The table lists mean nearest-neighbour distance and energy above the bulk for 10 sheets that contain germanium. All values were calculated with PET-OMat-S+D3(BJ) in UPET.

```
crystal	form	mean nearest-neighbour distance (Å)	energy above the bulk (J/m²)
GeS2	single layer	2.246	0.32
GeSnSb4Te8	2 layers	2.973	0.50
SiGeP2	single layer	2.298	0.33
GeSnSb4Se8	single layer	2.778	0.43
SiGe5P6	2 layers	2.331	0.42
TiGeTe6	2 layers	2.790	0.45
GeSn2Se5S	3 layers	2.605	0.38
Hg2GeO4	2 layers	1.857	0.73
GeP	3 layers	2.355	0.45
GeAsSe	single layer	2.413	0.32
```

Knowing the energy above the bulk of a crystal in this table says little about its mean nearest-neighbour distance. For GeSnSb4Te8, the mean nearest-neighbour distance is 2.973 Å. No other crystal in the table reaches this value. At the other end, Hg2GeO4 has the smallest mean nearest-neighbour distance, 1.857 Å.